**Band gaps of crystals that contain indium**

This brief covers 13 crystals that contain indium. Their band gaps were calculated with G0W0@PBEsol, run in VASP. The geometries used were relaxed with PBEsol in advance. Mean atomic masses are given for reference and follow from the formulae.

| crystal | structure | band gap (eV) | mean atomic mass (u) |
|---|---|---|---|
| AlIn3P4 | P-4m2 | 1.712 | 62 |
| Ba2NbInO6 | P4/mmm | 1.800 | 58 |
| Y2InN3 | P-3m1 | 2.009 | 56 |
| Ga2InN3 | P-3m1 | 1.227 | 49 |
| ScInN2 | P-4m2 | 2.132 | 47 |
| ScInN2 | Cm | 2.268 | 47 |
| GaInO3 | P6_3/mmc | 2.926 | 47 |
| GaInO3 | R32 | 3.045 | 47 |
| Y2GaInO6 | P-6m2 | 3.852 | 46 |
| ScAlIn2N4 | P2/m | 1.703 | 45 |
| ScInO3 | P6_3/mmc | 3.627 | 42 |
| ScAlIn2O6 | R3 | 4.102 | 40 |
| AlInO3 | R32 | 4.283 | 38 |

AlInO3 has the largest band gap (4.283 eV), while Ga2InN3 has the smallest band gap (1.227 eV). On the whole, the band gap falls as the mean atomic mass rises. For ScInN2 (P-4m2) and ScAlIn2N4 the order is different: ScInN2 (P-4m2) has the higher mean atomic mass (47 u versus 45 u), while its band gap (2.132 eV) is larger than that of ScAlIn2N4 (1.703 eV). Similarly, AlIn3P4 has a higher mean atomic mass than Ga2InN3, at 62 u compared with 49 u, while its band gap is larger, at 1.712 eV compared with 1.227 eV. Of the entries, 7 contain oxygen. Their mean band gap is 3.376 eV, compared with 1.842 eV for the others.